## Crystals that contain aluminium: effective hole mass, mean nearest-neighbour distance, formation energy and Young's modulus

Listed here are 15 crystals that contain aluminium with their effective hole mass, mean nearest-neighbour distance, formation energy and Young's modulus. I obtained every value from PBEsol calculations run in VASP.

```
crystal      structure  hole mass (mₑ)  mean nearest-neighbour distance (Å)  formation energy (eV/atom)  Young's modulus (GPa)
Al2In3SbAs4         Cm            0.07                                2.550                       −0.23                  75.74
Al6SbAs5          P31m            0.26                                2.476                       −0.37                  91.77
Al4SbAs2P          R3m            0.26                                2.451                       −0.34                  94.24
Al6SbAs4P         C222            0.25                                2.446                       −0.38                  96.81
AlGaS3             R-3            0.61                                2.372                       −0.83                 105.46
AlGa2As2P        I-4m2            0.17                                2.412                       −0.37                 111.68
AlGa4P5          I-4m2            0.23                                2.356                       −0.44                 128.57
Sc3AlN4           Imm2            0.38                                2.045                       −1.74                 194.40
YAl2InO6         P-3m1            1.62                                1.934                       −2.86                 228.94
NbAlPb2O6        Fm-3m            0.42                                2.098                       −2.26                 244.88
CaAl2C2          P-3m1            0.47                                2.176                       −0.26                 261.74
TaAlPb2O6       P4/mmm            0.46                                2.083                       −2.31                 276.68
Sc2AlInN4          R3m            0.62                                2.188                       −1.27                 333.84
Sc3Al2InN6        Pmm2            0.46                                2.126                       −1.37                 348.45
Al10GaInN12       C2/m            0.75                                1.998                       −1.11                 463.67
```

Where the mean nearest-neighbour distance is larger, the Young's modulus tends to be lower. The tendency does not hold for Sc2AlInN4 and Sc3AlN4. Although Sc2AlInN4 has the larger mean nearest-neighbour distance, 2.188 Å compared with 2.045 Å, its Young's modulus of 333.84 GPa is higher than the 194.40 GPa of Sc3AlN4.